The calculations cover 14 point defects in crystals that contain oxygen. They were run with rSCAN in VASP 6.6.1. The table collects the resulting distance to the site's neighbours and change in volume per atom.

```
crystal     crystal structure                                             defect  mean distance to neighbours (Å)  change in volume (%)
Na2IrO3                  C2/m                                             25% Bi                             2.21                  4.13
K2TaSbO6               P4/mmm                                            16.7% N                             2.02                  2.31
Bi2TeO2                I4/mmm                                              25% P                             2.58                 11.13
Cu2SeO                  P-4m2                                              25% F                             2.09                  2.07
HfGeO4                 P6_3mc                         Bi-doped, cell of 36 atoms                             2.08                  3.57
Bi13O20                   I23                         Te-doped, cell of 33 atoms                             1.96                  1.02
SiO2                   rutile                                             25% Se                             1.97                 12.00
Zr3O                   P6_322                          S-doped, cell of 24 atoms                             2.43                  3.61
ZrO2                 I4_1/amd                                              25% F                             2.19                 -0.48
HgGeO3                    R32                          N-doped, cell of 30 atoms                             1.98                 -0.03
TiO2                   rutile  12.5% In, +1.2% biaxial strain in the (001) plane                             2.13                  2.02
RhRuO4                 P2_1/c                                           12.5% As                             2.12                 12.82
Ba2LaCu3O7               Pmmm                                            14.3% N                             1.92                  1.42
Sr2CaO3                 P-3m1  16.7% N, −2.4% biaxial strain in the (0001) plane                             2.59                  1.94
```

The range of the distance to the site's neighbours runs from 1.92 Å for Ba2LaCu3O7 with 14.3% N to 2.59 Å for Sr2CaO3 with 16.7% N. The change in volume per atom does not follow the distance to the site's neighbours in any clear way. Neither rises nor falls with the other. For TiO2 with 12.5% In and RhRuO4 with 12.5% As, the distance to the site's neighbours nearly matches, at 2.13 Å and 2.12 Å. The change in volume per atom clearly does not, at 2.02 % and 12.82 %.